Below are the transverse speed of sound and band gap of 10 crystals that contain germanium. All values come from PBEsol calculations run in VASP.

```
crystal        structure  transverse speed of sound (km/s)  band gap (eV)
Mg2SiGeO6             R3                              5.05            4.7
Ge3C               P-4m2                              3.34            0.0
Zn2GeSnN4             Pc                              3.53            0.8
GeSb           rock salt                              2.31            0.0
LuIn2Ge           P4/mmm                              1.82            0.0
Sr3Ga3Si2GeH3         R3                              3.11            0.3
Li2ZnGe            F-43m                              3.13            0.0
Ge2SeS            P4/mmm                              3.11            0.0
GeSn2Pb            P-4m2                              1.72            0.0
Mg4SiGeO8          F-43m                              5.25            3.9
```

Mg4SiGeO8 has the highest transverse speed of sound, 5.25 km/s, while GeSn2Pb has the lowest, 1.72 km/s. Across the table, the transverse speed of sound tends to be higher in crystals whose band gap is larger. Sr3Ga3Si2GeH3 and Ge3C go against this tendency. The band gap of Sr3Ga3Si2GeH3 is larger (0.3 eV against 0.0 eV), yet its transverse speed of sound is lower: 3.11 km/s against 3.34 km/s.